The table lists the densities of states near the Fermi level of 6 crystals of three elements, calculated with LDA in FLEUR MaX-R8.1. The crystal structures were relaxed beforehand with r2SCAN. The column of mean atomic mass is derived from the formula alone.

```
crystal  structure  DOS within 0.2 eV of the Fermi level (states/eV per atom)  mean atomic mass (u)
SrPtAs    P6_3/mmc                                                        0.7                 119.2
Nb2MoN3      P-3m1                                                        0.6                  54.0
NbVC2        P-6m2                                                        0.5                  42.0
TiNbC2        R-3m                                                        0.3                  41.2
Hf2TaC3       Immm                                                        0.2                  95.7
NiPdGe      P4/nmm                                                        0.2                  79.2
```

Sorting by density of states near the Fermi level gives no clear order in the mean atomic mass.